We calculated the formation energy and mean nearest-neighbour distance of 12 crystals that contain niobium. The method was PBEsol, and the program was VASP. The results fill the table below. Unlike the other values, the mean atomic mass is fixed by the formula alone.

| crystal | formation energy (eV/atom) | mean nearest-neighbour distance (Å) | mean atomic mass (u) |
|---|---|---|---|
| TaNbAl2O8 (Pnc2) | -2.982 | 1.889 | 38 |
| Hf2TiNbO8 (P-4m2) | -3.187 | 2.009 | 52 |
| Ta3Nb4WC4 (P3m1) | -0.546 | 2.167 | 96 |
| TaNb4VN6 (P-62m) | -1.355 | 2.170 | 57 |
| Ta4NbC5 (R-3m) | -0.666 | 2.219 | 88 |
| TaNb2VS10 (Cm) | -0.576 | 2.301 | 53 |
| NbVSe4 (Cmmm) | -0.616 | 2.457 | 77 |
| TaNbSe3 (Pm) | -0.856 | 2.563 | 102 |
| Nb2As3 (C2/m) | -0.477 | 2.565 | 82 |
| Nb2CoCu (Pm) | -0.001 | 2.580 | 77 |
| Ta3NbIr8 (P3m1) | -0.283 | 2.618 | 181 |
| Nb2CuRu (P4mm) | -0.023 | 2.646 | 88 |

The formation energy and the mean nearest-neighbour distance tend to rise together. Where the formation energy is higher, the mean nearest-neighbour distance is usually larger too. The tendency does not hold for Ta3Nb4WC4 and TaNbSe3. With -0.546 eV/atom against -0.856 eV/atom, Ta3Nb4WC4 has the higher formation energy, but with 2.167 Å against 2.563 Å, its mean nearest-neighbour distance is smaller.

Whether all of these crystals can be made is a separate question. These calculations do not answer it. Some of the crystals are known only on paper.